Films that contain phosphorus compared by band gap and ionisation energy

This entry collects the band gap and ionisation energy of 8 films that contain phosphorus. All values come from PBEsol calculations run in VASP 6.6.1.

```
crystal          crystal structure                     film  band gap (eV)  ionisation energy (eV)
AlP(110)                         –   10 Å, P at the surface            0.9                    5.73
AlInP2(11-20)                  R3m                   10.0 Å            1.0                    5.46
In3AsP2(100)                 I-4m2                    6.3 Å            0.4                    5.06
Ga3SbAsP(010)                   Cm                    4.1 Å            1.4                    5.17
MgZnCdP2(11-20)                  –   8 Å, Cd at the surface            0.3                    4.40
BP(10-10)                 wurtzite                    5.5 Å            0.8                    5.42
In4AsP3(11-20)                   –  10 Å, As at the surface            0.9                    5.09
In5As3P2(11-20)                R3m                    6.4 Å            0.4                    5.03
```

There is a broad tendency for the ionisation energy to follow the band gap, so that a larger band gap mostly comes with a higher ionisation energy. Among the crystals that break the pattern are Ga3SbAsP(010) and AlP(110), where a larger band gap for Ga3SbAsP(010) (1.4 eV against 0.9 eV) goes with a lower ionisation energy (5.17 eV against 5.73 eV). The highest ionisation energy in the set belongs to AlP(110) (5.73 eV), and the lowest belongs to MgZnCdP2(11-20) (4.40 eV).